## Electron affinity, ionisation energy and minimum direct gap for a set of films with (001) faces

Calculations with LDA in GPAW give the electron affinity, ionisation energy and minimum direct gap for each of the 6 films with (001) faces in the table. The structures used here come from an earlier relaxation with HSE06.

```
crystal	crystal structure	film	electron affinity (eV)	ionisation energy (eV)	minimum direct gap (eV)
Ba2SrS3(001)	Immm	13.2 Å	2.118	4.0	1.941
Bi2SO2(001)	Pnnm	7.6 Å	3.447	5.0	1.629
AlSiP3(001)	Pnma	12.1 Å	4.878	5.3	0.612
Li9BiSb2(001)	Immm	13.9 Å	3.070	3.9	0.845
NbGaO4(001)	P2/c	12.4 Å	4.505	7.2	2.658
ZnMoO4(001)	P2/c	4.9 Å	5.088	8.1	3.058
```

With 5.088 eV, the electron affinity of ZnMoO4(001) is the largest in the table. The electron affinity of Ba2SrS3(001), 2.118 eV, is the smallest. The ionisation energy mostly follows the electron affinity: crystals with a larger electron affinity generally show a higher ionisation energy. Compare AlSiP3(001) with NbGaO4(001): the electron affinity is larger for AlSiP3(001) (4.878 eV) than for NbGaO4(001) (4.505 eV), while the ionisation energy of AlSiP3(001) (5.3 eV) is lower than that of NbGaO4(001) (7.2 eV). This is an exception to the tendency. Among the crystals, 3 contain oxygen. Their mean electron affinity is 4.347 eV, while the other crystals have a mean of 3.355 eV.